The table lists the defect formation energy and maximum gap near the Fermi level of 9 point defects in crystals that contain antimony, as calculated with r2SCAN in VASP 6.6.1.

| crystal | crystal structure | defect | defect formation energy (eV) | max. gap near the Fermi level (eV) |
|---|---|---|---|---|
| Ga6Sb2AsP3 | C2 | As-on-Sb antisite, cell of 48 atoms | -0.687 | 0.783 |
| NaSb | P2_1/c | Na-on-Sb antisite (site 2 of 2), cell of 32 atoms | 1.549 | 0.466 |
| Al4GaSb2As3 | Imm2 | Al interstitial, cell of 31 atoms | 3.022 | 0.395 |
| Ga4Sb2AsP | Pm | P interstitial, cell of 33 atoms | 2.136 | 0.364 |
| Al3Sb2As | Imm2 | Sb vacancy, cell of 29 atoms | 3.858 | 0.743 |
| Al3GaSbAs3 | R3m | Ga vacancy, cell of 31 atoms | 3.461 | 0.841 |
| In4SbP3 | P-43m | Sb-on-P antisite, cell of 32 atoms | 0.344 | 0.343 |
| LuNiSb | half-Heusler | O interstitial, cell of 25 atoms | -1.477 | 0.265 |
| Ga7Sb4As3 | Cm | F interstitial, cell of 29 atoms | -2.192 | 0.266 |

Crystals with a higher defect formation energy tend to have a larger maximum gap near the Fermi level as well. An exception is found in the Al interstitial in Al4GaSb2As3 and the As-on-Sb antisite in Ga6Sb2AsP3: although the defect formation energy of the Al interstitial in Al4GaSb2As3 is higher (3.022 eV against -0.687 eV), its maximum gap near the Fermi level is smaller than that of the As-on-Sb antisite in Ga6Sb2AsP3 (0.395 eV against 0.783 eV).

Among the crystals listed, 3 contain aluminium. Their mean defect formation energy is 3.447 eV, compared with -0.055 eV for the rest. Among these crystals, the defect formation energy of the Sb vacancy in Al3Sb2As is the highest, at 3.858 eV. That of the F interstitial in Ga7Sb4As3 is the lowest, at -2.192 eV.

The defects are neutral, and their energies refer to atoms exchanged with the pure elements.